Calculations with PBE, carried out in VASP, yielded the defect formation energy and maximum atomic spin moment of the 8 point defects in crystals that contain gallium shown in the table.

| crystal | crystal structure | defect | defect formation energy (eV) | max. spin moment of an atom (μB) |
|---|---|---|---|---|
| GaAlP2 | P-4m2 | Ga-on-P antisite, cell of 32 atoms | 3.20 | 0.314 |
| MgGa2O4 | spinel | Mg vacancy, cell of 27 atoms | 8.58 | 0.394 |
| GaInCuO4 | R3m | O vacancy (next to 1 Ga), cell of 27 atoms | 3.03 | 0.411 |
| GaIn3N4 | Pm | Ga vacancy, cell of 31 atoms | 6.72 | 0.437 |
| AlGa2In3N6 | Cm | Ga vacancy (site 1 of 2), cell of 35 atoms | 6.94 | 0.450 |
| Ga4InN5 | R3m | Ga vacancy (site 4 of 4), cell of 29 atoms | 6.73 | 0.475 |
| ScGaO3 | Cm | Ga vacancy (6-fold site), cell of 29 atoms | 8.17 | 0.554 |
| MnGa4 | Im-3m | Ga-on-Mn antisite, cell of 30 atoms | 3.74 | 1.209 |

The highest defect formation energy in the table is found for the Mg vacancy in MgGa2O4 (8.58 eV), the lowest for the O vacancy in GaInCuO4 (3.03 eV). In the present data, the defect formation energy and the maximum atomic spin moment are not related in any evident way.